Band gap and effective hole mass of crystals that contain bismuth

This table reports calculated band gap and effective hole mass for 6 crystals that contain bismuth. The calculations used AM05 in Quantum ESPRESSO. The calculations used structures previously relaxed with PBE. Unlike the other quantities, the mean atomic mass is obtained from the formula rather than from the calculations. Calculated band gaps at the AM05 level are typically smaller than those measured.

| crystal | structure | mean atomic mass (u) | band gap (eV) | hole mass (mₑ) |
|---|---|---|---|---|
| KYTaBiO6 | P4mm | 61.4 | 1.728 | 1.52 |
| KLaTaBiO6 | P4mm | 66.4 | 1.708 | 0.85 |
| Sc2AlBiO6 | R32 | 42.2 | 1.669 | 3.68 |
| Li2NbBiO6 | R-3 | 41.2 | 1.212 | 2.23 |
| LiBiO3 | R-3 | 52.8 | 1.123 | 3.59 |
| ScBi3O6 | P-3m1 | 76.8 | 1.011 | 1.63 |

Sc2AlBiO6 has the largest effective hole mass in the table (3.68 mₑ), and KLaTaBiO6 the smallest effective hole mass (0.85 mₑ). In most cases, the mean atomic mass is lower where the effective hole mass is larger. The tendency does not hold for Sc2AlBiO6 relative to Li2NbBiO6: with 3.68 mₑ against 2.23 mₑ, Sc2AlBiO6 has the larger effective hole mass, but its mean atomic mass of 42.2 u is higher than that of Li2NbBiO6, 41.2 u.